Point defects in crystals that contain tungsten: distance to the site's neighbours and substitution energy

Calculations with PBEsol in VASP gave distance to the site's neighbours and substitution energy for 15 point defects in crystals that contain tungsten. The results are listed below.

```
crystal	crystal structure	defect	mean distance to neighbours (Å)	substitution energy (eV)
WSnO5	Pmc2_1	Al-doped, cell of 28 atoms	1.9322	-1.817
Sr2NiWO6	I4/m	Fe-doped, cell of 40 atoms	1.9550	-0.383
WGe2SnO8	Cmm2	Ga-doped, cell of 24 atoms	1.9960	-1.293
NbWC	P3m1	Fe-doped, cell of 27 atoms	2.0225	0.984
Ta2WMo2C5	P3m1	Fe-doped, cell of 40 atoms	2.1551	1.452
Ba2MgWO6	Fm-3m	Sb-doped, cell of 40 atoms	2.1750	6.412
Ti2TaWN4	P3m1	O-doped, cell of 32 atoms	2.1963	-0.577
CoWSi4	P4/mmm	Mn-doped, cell of 24 atoms	2.3220	0.569
WMoN2	Pmm2	Bi-doped, cell of 32 atoms	2.4146	3.967
WMoSi4	I4_1/amd	V-doped, cell of 24 atoms	2.5726	0.129
WSi2	I4/mmm	Ti-doped, cell of 27 atoms	2.6087	-0.424
WSiGe	I4mm	Sb-doped, cell of 27 atoms	2.7335	1.562
WMo2	I4/mmm	Hf-doped, cell of 27 atoms	2.7663	-0.571
W2MoSe2S4	–	Sb-doped, sheet, cell of 27 atoms	2.7744	2.156
TaNb2Ru2W	P4mm	Hf-doped, cell of 24 atoms	2.7798	-0.427
```

Hf-doped TaNb2Ru2W has the largest distance to the site's neighbours in the table, 2.7798 Å. The smallest distance to the site's neighbours belongs to Al-doped WSnO5, with 1.9322 Å. No clear link between the substitution energy and the distance to the site's neighbours appears here. O-doped Ti2TaWN4 and Hf-doped WMo2 almost match in substitution energy (-0.577 eV, -0.571 eV). In distance to the site's neighbours they differ clearly (2.1963 Å, 2.7663 Å).